## Calculated volume per atom and bulk modulus of crystals of space group P4/mmm that contain phosphorus

This exercise uses calculated data for 7 crystals of space group P4/mmm that contain phosphorus. The table gives volume per atom and bulk modulus, obtained with PBEsol in GPAW 26.7.0.

```
crystal  volume per atom (Å³)  bulk modulus (GPa)
TaP4                     16.4              137.47
SrCaPBr                  27.3               43.31
CsBe4P3                  16.6               56.33
NaP                      17.1               52.49
CsMg4P3                  24.6               31.71
CsCd4P3                  25.1               33.85
Al2AsP                   17.1               98.79
```

Compare any two crystals in the table. In most cases, the one with the higher bulk modulus has the smaller volume per atom. An example against the trend is SrCaPBr compared with CsMg4P3. With 43.31 GPa against 31.71 GPa, SrCaPBr has the higher bulk modulus. Its volume per atom, however, is larger: 27.3 Å³ against 24.6 Å³. For SrCaPBr the volume per atom is 27.3 Å³, the largest value in the table. For TaP4 it is 16.4 Å³, the smallest value.